### Crystals of space group C2/m, calculated minimum optical phonon frequency, mean nearest-neighbour distance and longitudinal speed of sound

Below are 8 crystals of space group C2/m with their minimum optical phonon frequency, mean nearest-neighbour distance and longitudinal speed of sound. All values were calculated with PET-MAD-S 1.6 using UPET.

```
crystal    min. optical phonon at Γ (cm⁻¹)  mean nearest-neighbour distance (Å)  longitudinal speed of sound (km/s)
HfNb2N3                               −131                                2.212                                 6.3
NaCu3S2                                 22                                2.366                                 3.9
InCuTe2                                 39                                2.850                                 3.3
Hf2Ti6CN3                               55                                2.120                                 6.6
TaNbC2                                  62                                2.227                                 6.1
Sc5GaN6                                100                                2.205                                 9.2
SiGeSn2O8                              132                                1.857                                 8.0
Zr5TiN6                                135                                2.244                                 7.5
```

- The highest longitudinal speed of sound in the table belongs to Sc5GaN6 (9.2 km/s), the lowest to InCuTe2 (3.3 km/s).
- Where the longitudinal speed of sound is higher, the mean nearest-neighbour distance is mostly smaller.
- An exception: Zr5TiN6, with longitudinal speed of sound 7.5 km/s, has a mean nearest-neighbour distance of 2.244 Å, while HfNb2N3, with longitudinal speed of sound 6.3 km/s, has 2.212 Å. So Zr5TiN6 has the higher longitudinal speed of sound, but its mean nearest-neighbour distance is larger.

Where the table gives a negative frequency, read it as imaginary. Such a mode indicates that the structure cannot remain stable in this form.